Crystals that contain copper and their basal-plane Drude plasma energy, c-axis product of resistivity and mean free path and elastic constant C13

All entries are calculated values: the basal-plane Drude plasma energy, c-axis product of resistivity and mean free path and elastic constant C13 of 15 crystals that contain copper, computed with PBEsol using the unnamed plane-wave code.

| crystal | structure | basal-plane Drude plasma energy (eV) | c-axis product of resistivity and mean free path (×10⁻¹⁶ Ω m²) | C13 (GPa) |
|---|---|---|---|---|
| InCuAg2 | I4/mmm | 8.593 | 8.752 | 101.70 |
| Zn2CdCu | P4/mmm | 8.526 | 11.811 | 89.15 |
| CuAuGe2 | P-3m1 | 8.204 | 11.922 | 74.75 |
| InCu2Au | P-3m1 | 8.102 | 11.360 | 107.48 |
| NaCuSi | P6_3/mmc | 7.667 | 14.804 | 25.19 |
| Al2CuPt | P4/mmm | 7.169 | 9.115 | 159.55 |
| CuAg2Sn | I-4m2 | 7.061 | 15.452 | 99.87 |
| Cu2AgRu | P3m1 | 6.773 | 12.393 | 109.19 |
| Al3NiCuPt | P4mm | 6.758 | 14.502 | 152.22 |
| Cu2AgPt | I-4m2 | 6.546 | 9.008 | 160.09 |
| NiCuRu | P3m1 | 6.462 | 9.271 | 135.56 |
| NiCuSn | I4mm | 6.428 | 9.767 | 115.72 |
| Ta3Cu2 | I4/mmm | 5.371 | 20.678 | 149.13 |
| CuRuMo2 | P4mm | 4.012 | 10.301 | 200.21 |
| TiCuAgRu | I-4m2 | 2.399 | 20.045 | 130.15 |

The highest elastic constant C13 in the table belongs to CuRuMo2 (200.21 GPa), the lowest elastic constant C13 to NaCuSi (25.19 GPa). A higher elastic constant C13 is, for most entries, accompanied by a lower basal-plane Drude plasma energy. Compared with NiCuSn, Al2CuPt combines a higher elastic constant C13 (159.55 GPa versus 115.72 GPa) with a higher basal-plane Drude plasma energy (7.169 eV versus 6.428 eV), contrary to the tendency stated above. Likewise, Cu2AgPt combines a higher elastic constant C13 than TiCuAgRu (160.09 GPa versus 130.15 GPa) with a higher basal-plane Drude plasma energy (6.546 eV versus 2.399 eV). The mean elastic constant C13 is 157.29 GPa for the 3 crystals that contain platinum and 111.51 GPa for all other crystals in the table.